### Computed values for crystals of space group Imm2 that contain antimony: transverse speed of sound and lattice parameter a

For 13 crystals of space group Imm2 that contain antimony I ran PBEsol calculations in VASP. The table shows the resulting transverse speed of sound and lattice parameter a.

| crystal | transverse speed of sound (km/s) | a (Å) |
|---|---|---|
| B3Sb2As | 4.04 | 3.59 |
| TaNbSb2 | 2.47 | 3.69 |
| Al2GaSbP2 | 3.26 | 4.03 |
| Al5SbAs2P2 | 3.38 | 4.03 |
| In2BSbAs2 | 2.48 | 4.05 |
| Al3SbAsP | 3.20 | 4.08 |
| Al4BSb5 | 2.71 | 4.20 |
| Ga3Sb2As | 2.47 | 4.22 |
| Al2GaSb2As | 2.66 | 4.25 |
| AlIn2SbAs2 | 2.32 | 4.30 |
| AlGa4Sb5 | 2.41 | 4.34 |
| GaIn2Sb3 | 2.01 | 4.51 |
| AlIn2Sb3 | 2.11 | 4.53 |

The transverse speed of sound and the lattice parameter a run against each other fairly well: a higher transverse speed of sound mostly means a smaller lattice parameter a, with some exceptions. I'd point to Al3SbAsP and TaNbSb2 as one exception. The transverse speed of sound is 3.20 km/s for Al3SbAsP and 2.47 km/s for TaNbSb2, while the lattice parameter a is 4.08 Å for Al3SbAsP and 3.69 Å for TaNbSb2, so the lattice parameter a of Al3SbAsP is larger despite its higher transverse speed of sound. The 4 crystals that contain indium have a mean transverse speed of sound of 2.23 km/s, the others one of 2.96 km/s.

I should add that a calculation like this does not show whether all of these crystals can be made, and some exist only on paper.